# Table of volume per atom and Fermi velocity: crystals that contain platinum

This table holds calculated volume per atom and Fermi velocity for 12 crystals that contain platinum. The method was LDA, and the program was Quantum ESPRESSO 7.5.

```
crystal   structure  volume per atom (Å³)  mean Fermi velocity (×10⁵ m/s)
Ta2PtW       P4/mmm                 16.09                           4.119
PtSeS          P3m1                 17.77                           4.345
TaPt         P4/mmm                 15.54                           6.436
Ti2PtW       P4/mmm                 14.82                           4.045
AlPt      CsCl type                 14.02                           9.266
Li2InPt       F-43m                 14.95                           8.967
LiIn2Pt     Heusler                 16.68                          10.953
InCuPt2      P4/mmm                 14.74                           6.264
AgPt        WC type                 15.26                           8.773
LiMgPtSn      F-43m                 15.98                           9.852
LiAlPtSn      F-43m                 15.57                           6.818
PtSn      NiAs type                 19.55                           9.812
```

No clear link between Fermi velocity and volume per atom appears here. LiMgPtSn and PtSn have nearly the same Fermi velocity, 9.852 ×10⁵ m/s and 9.812 ×10⁵ m/s, but clearly different volumes per atom, 15.98 Å³ and 19.55 Å³. The 4 crystals that contain lithium have a mean Fermi velocity of 9.148 ×10⁵ m/s, the others one of 6.633 ×10⁵ m/s.